The table below lists the band gap and ionisation energy of 16 films that contain gallium, as calculated with rSCAN in GPAW 26.7.0. Relaxation of the crystal structures had been carried out with PBE in advance.

```
crystal           crystal structure                     film  band gap (eV)  ionisation energy (eV)
GaAlSb2(11-20)                  R3m                   11.0 Å          0.819                     5.0
Ga2O3(0001)                    R-3c                    4.5 Å          2.806                     6.6
Al2GaAs2P(100)                I-4m2                    8.0 Å          1.427                     5.6
AlGa2As3(100)                  Imm2                    6.1 Å          0.591                     5.5
AlGaAsN(11-20)                 P3m1                    7.2 Å          0.723                     5.3
CsGaS2(001)                    C2/c                   11.0 Å          3.020                     5.5
AlGa2P3(100)                 Cmc2_1                   11.6 Å          2.001                     5.9
Ga2AsN(11-20)                  P3m1                    7.3 Å          0.751                     5.3
CaGa2Sb2(11-20)                R-3m                    4.4 Å          1.023                     4.5
Ga3AsP2(11-20)                 P3m1                    7.9 Å          1.476                     5.6
GaAs(110)               zinc blende                   22.4 Å          0.915                     5.2
GaP(10-10)                 wurtzite                   13.4 Å          1.647                     5.6
AlGaSbP(11-20)                  R3m                    8.3 Å          1.221                     5.3
GaCuSe2(110)                  I-42d                   10.1 Å          1.151                     5.4
Ga3Sb2As(110)                     –  13 Å, As at the surface          0.629                     4.9
AlGa2SbP2(11-20)               P3m1                    8.1 Å          1.209                     5.3
```

Crystals with a higher ionisation energy mostly have a larger band gap as well. AlGa2As3(100) and CaGa2Sb2(11-20) run against this tendency. Although AlGa2As3(100) has the higher ionisation energy (5.5 eV, compared with 4.5 eV for CaGa2Sb2(11-20)), its band gap of 0.591 eV is smaller than the 1.023 eV of CaGa2Sb2(11-20). Taken together, the 5 crystals that contain antimony give a mean ionisation energy of 5.0 eV, the remaining ones a mean of 5.6 eV.